# Crystals with the hcp structure compared by volume per atom and density

We ran PBEsol calculations in the unnamed code for 17 crystals with the hcp structure, and the table gives their volume per atom and density.

\begin{tabular}{lrr}
\hline
crystal & volume per atom (Å³) & density (g/cm³) \\
\hline
Sn & 26.3 & 7.5 \\
Mn & 10.3 & 8.8 \\
Hg & 23.8 & 14.0 \\
Tc & 14.0 & 11.5 \\
Se & 21.0 & 6.2 \\
Pb & 29.8 & 11.5 \\
B & 8.9 & 2.0 \\
N & 6.7 & 3.5 \\
Nb & 18.0 & 8.6 \\
Ga & 17.8 & 6.5 \\
V & 13.3 & 6.4 \\
K & 71.3 & 0.9 \\
La & 34.8 & 6.6 \\
W & 16.1 & 19.0 \\
Li & 20.2 & 0.6 \\
S & 16.0 & 3.3 \\
Ca & 40.8 & 1.6 \\
\hline
\end{tabular}

Knowing the volume per atom of a crystal in this table tells little about its density. Density is obtained by dividing the mean atomic mass by the volume per atom. Taking u and Å³ as units, the quotient times 1.6605 is the density in g/cm³. For W and S the volume per atom is almost the same, 16.1 Å³ and 16.0 Å³, but the densities differ clearly, at 19.0 g/cm³ and 3.3 g/cm³.